### Table of bulk modulus, longitudinal speed of sound and Young's modulus for crystals that contain zinc

The bulk modulus, longitudinal speed of sound and Young's modulus given here for 9 crystals that contain zinc are calculated values, obtained with PBEsol in VASP 6.6.1.

```json
[
  {"crystal": "CaZnO2 (P4/mmm)", "bulk modulus (GPa)": 138, "longitudinal speed of sound (km/s)": 7.09, "Young's modulus (GPa)": 200},
  {"crystal": "Zn2HgS3 (I-4m2)", "bulk modulus (GPa)": 72, "longitudinal speed of sound (km/s)": 4.37, "Young's modulus (GPa)": 70},
  {"crystal": "Zn3CuS4 (P-43m)", "bulk modulus (GPa)": 81, "longitudinal speed of sound (km/s)": 5.14, "Young's modulus (GPa)": 68},
  {"crystal": "ZnBeCdSe3 (P3m1)", "bulk modulus (GPa)": 62, "longitudinal speed of sound (km/s)": 4.27, "Young's modulus (GPa)": 67},
  {"crystal": "ZnHgSe2 (P6_3mc)", "bulk modulus (GPa)": 56, "longitudinal speed of sound (km/s)": 3.43, "Young's modulus (GPa)": 51},
  {"crystal": "Mg2ZnCdSe2S2 (Cmm2)", "bulk modulus (GPa)": 58, "longitudinal speed of sound (km/s)": 4.61, "Young's modulus (GPa)": 51},
  {"crystal": "ZnHg3Se4 (P-43m)", "bulk modulus (GPa)": 54, "longitudinal speed of sound (km/s)": 3.20, "Young's modulus (GPa)": 45},
  {"crystal": "ZnCd3Te4 (P-43m)", "bulk modulus (GPa)": 44, "longitudinal speed of sound (km/s)": 3.35, "Young's modulus (GPa)": 43},
  {"crystal": "Ca2ZnAg (Amm2)", "bulk modulus (GPa)": 37, "longitudinal speed of sound (km/s)": 3.79, "Young's modulus (GPa)": 42}
]
```

The highest Young's modulus in the table is found for CaZnO2 (200 GPa), the lowest for Ca2ZnAg (42 GPa). A general tendency is observed for the Young's modulus and the bulk modulus to rise together. One departure is seen for Zn2HgS3, whose Young's modulus of 70 GPa is higher than the 68 GPa of Zn3CuS4, while its bulk modulus of 72 GPa is lower than the 81 GPa of Zn3CuS4.